Each of the 7 films with (100) faces that contain silicon in the table was calculated with PBEsol in GPAW, and the rows give the resulting surface energy, density of states near the Fermi level and mean nearest-neighbour distance.

| crystal | crystal structure | film | surface energy (J/m²) | DOS within 0.2 eV of the Fermi level (states/eV per atom) | mean nearest-neighbour distance (Å) |
|---|---|---|---|---|---|
| Hf2GaSi(100) | Pmn2_1 | 3.7 Å | 2.141 | 1.13 | 2.64 |
| Zr2SiGe(100) | Pmn2_1 | 7.6 Å | 1.891 | 0.50 | 2.58 |
| TaWMoSi6(100) | Fmm2 | 9.1 Å | 2.426 | 0.59 | 2.56 |
| HfSi2(100) | Fddd | 3.8 Å | 2.062 | 0.53 | 2.52 |
| CoPdSiGe(100) | P2_1 | 4.7 Å | 1.103 | 0.57 | 2.33 |
| Si3GeC2(100) | I-4m2 | 8.2 Å | 1.315 | 0.18 | 1.96 |
| SiC(100) | Ama2 | 7.2 Å | 0.787 | 0.20 | 1.72 |

The mean nearest-neighbour distance and the surface energy move mostly in the same direction: a larger mean nearest-neighbour distance usually goes with a higher surface energy. Compare Hf2GaSi(100) with TaWMoSi6(100): although Hf2GaSi(100) has the larger mean nearest-neighbour distance, 2.64 Å as opposed to 2.56 Å, its surface energy (2.141 J/m²) is lower than that of TaWMoSi6(100) (2.426 J/m²). No crystal here exceeds TaWMoSi6(100) in surface energy, which reaches 2.426 J/m², and none falls below SiC(100), which comes to 0.787 J/m².